**Sheets that contain chlorine: mean nearest-neighbour distance, energy above the bulk and layer spacing**

This entry collects calculated values of the mean nearest-neighbour distance, energy above the bulk and layer spacing for 15 sheets that contain chlorine. All calculations were carried out in UPET at the PET-OMat-S+D3(BJ) level.

| crystal | form | mean nearest-neighbour distance (Å) | energy above the bulk (J/m²) | layer spacing (Å) |
|---|---|---|---|---|
| GaTeCl | 3 layers | 2.352 | 0.255 | 7.1715 |
| NiICl | 2 layers | 2.525 | 0.352 | 5.9104 |
| InAgCl4 | 2 layers | 2.558 | 0.207 | 5.7750 |
| Mg2ZnCl6 | 2 layers | 2.488 | 0.211 | 5.8607 |
| Ti2BrN2Cl | 2 layers | 2.227 | 0.356 | 9.2057 |
| ScCl3 | 2 layers | 2.493 | 0.188 | 5.9178 |
| ZrHfP2Cl2 | 2 layers | 2.559 | 0.396 | 5.9248 |
| BeCl2 | 2 layers | 2.249 | 0.230 | 5.7555 |
| Ti4BrN4Cl3 | 2 layers | 2.162 | 0.276 | 7.8979 |
| ZnCl2 | 4 layers | 2.471 | 0.221 | 5.8317 |
| ZrHfN2Cl2 | 2 layers | 2.321 | 0.281 | 9.1826 |
| ZnCdCl4 | 2 layers | 2.514 | 0.210 | 5.8606 |
| Zn3CdCl8 | 2 layers | 2.496 | 0.211 | 5.8651 |
| Bi4AsTe4Cl | 2 layers | 3.008 | 0.422 | 9.7558 |
| YInTe2Cl2 | 2 layers | 2.671 | 0.221 | 6.5513 |

The values of the mean nearest-neighbour distance and of the layer spacing appear largely unrelated in the present selection.